### The surface energy and density of states near the Fermi level of films that contain tantalum

My calculations with PBE in VASP 6.6.1 gave the surface energy and density of states near the Fermi level of the 11 films that contain tantalum shown in the table.

\begin{tabular}{lrrrr}
\hline
crystal & crystal structure & film & surface energy (J/m²) & DOS within 0.2 eV of the Fermi level (states/eV per atom) \\
\hline
TiTaAl8(110) & P2/m & 7.6 Å & 1.27 & 0.565 \\
TiTaRu2(110) & P4/mmm & 4.4 Å & 2.17 & 0.797 \\
TaNbWC3(010) & Imm2 & 8.9 Å & 1.39 & 0.617 \\
TaW2Mo2(110) & I4/mmm & 6.8 Å & 3.08 & 1.002 \\
Ta2C(001) & Fd-3m & 6.6 Å & 2.30 & 0.692 \\
TaW2(001) & Fmmm & 20.4 Å & 3.16 & 0.563 \\
Ta2AsP(100) & Imm2 & 5.1 Å & 2.39 & 0.642 \\
ZrTaN2(11-20) & P-6m2 & 9.2 Å & 2.28 & 0.523 \\
Ta2Co(101) & I4/mcm & 5.8 Å & 2.80 & 1.288 \\
TaW(010) & Cmmm & 11.6 Å & 2.71 & 0.808 \\
Ta2WCN2(010) & Amm2 & 18.4 Å & 3.16 & 0.340 \\
\hline
\end{tabular}

At the top of the range for density of states near the Fermi level is Ta2Co(101) with 1.288 states/eV per atom, and at the bottom is Ta2WCN2(010) with 0.340 states/eV per atom. For these crystals, knowing the surface energy does not tell me much about the density of states near the Fermi level. The 3 crystals that contain carbon have a mean density of states near the Fermi level of 0.550 states/eV per atom, while the others have a mean of 0.773 states/eV per atom.